Surface energy, minimum direct gap and mean nearest-neighbour distance for a set of films with (110) faces that contain nitrogen

We calculated surface energy, minimum direct gap and mean nearest-neighbour distance for 7 films with (110) faces that contain nitrogen with r2SCAN. VASP 6.6.1 was used for all runs. The results are listed below.

```
crystal       crystal structure    film  surface energy (J/m²)  minimum direct gap (eV)  mean nearest-neighbour distance (Å)
YScInN3(110)               I4mm   9.4 Å                    1.0                     1.21                               2.2548
InN(110)            zinc blende  10.6 Å                    1.5                     0.59                               2.1251
TaNO(110)                P2_1/c   7.0 Å                    1.8                     2.25                               1.9710
AlN(110)            zinc blende  10.8 Å                    2.5                     3.36                               1.8491
CuPN2(110)                I-42d   4.6 Å                    1.7                     1.62                               1.6724
NaNO2(110)                 Imm2   9.1 Å                    0.2                     2.91                               1.5454
BN(110)             zinc blende   5.1 Å                    2.9                     3.98                               1.4817
```

The minimum direct gap ranges from 0.59 eV for InN(110) to 3.98 eV for BN(110). Where the mean nearest-neighbour distance is larger, the minimum direct gap is mostly smaller. YScInN3(110) and InN(110) go against this tendency. YScInN3(110) has the larger mean nearest-neighbour distance of the two (2.2548 Å against 2.1251 Å). Yet its minimum direct gap is larger: 1.21 eV against 0.59 eV.